Below you'll find minimum direct gap and ionisation energy for 7 films that contain zirconium. These are calculated values. I used GPAW with PBE0@PBE. The structures were relaxed first, with PBE. These calculations used them as they were.

| crystal | crystal structure | film | minimum direct gap (eV) | ionisation energy (eV) |
|---|---|---|---|---|
| ZrHfO4(010) | P2_1/m | 5.4 Å | 6.30 | 8.16 |
| Na4ZrCO6(100) | C2 | 9.3 Å | 5.24 | 6.01 |
| ZrCdSeC(11-20) | P3m1 | 4.0 Å | 2.86 | 4.96 |
| ZrSnO4(001) | I4_1/amd | 3.4 Å | 2.33 | 7.38 |
| ZrO2(100) | P4_2/nmc | 9.1 Å | 5.66 | 6.63 |
| ZrGeO4(001) | I4_1/a | 5.3 Å | 6.24 | 9.08 |
| ZrSiO4(110) | I4_1/amd | 9.4 Å | 7.06 | 9.48 |

ZrCdSeC(11-20) has the lowest ionisation energy here, 4.96 eV. At the other end is ZrSiO4(110), with 9.48 eV. Ionisation energy and minimum direct gap tend to go together. Where the ionisation energy is higher, the minimum direct gap is usually larger too. Compare ZrSnO4(001) with Na4ZrCO6(100). ZrSnO4(001) has a higher ionisation energy (7.38 eV against 6.01 eV). Its minimum direct gap, though, is smaller: 2.33 eV against 5.24 eV.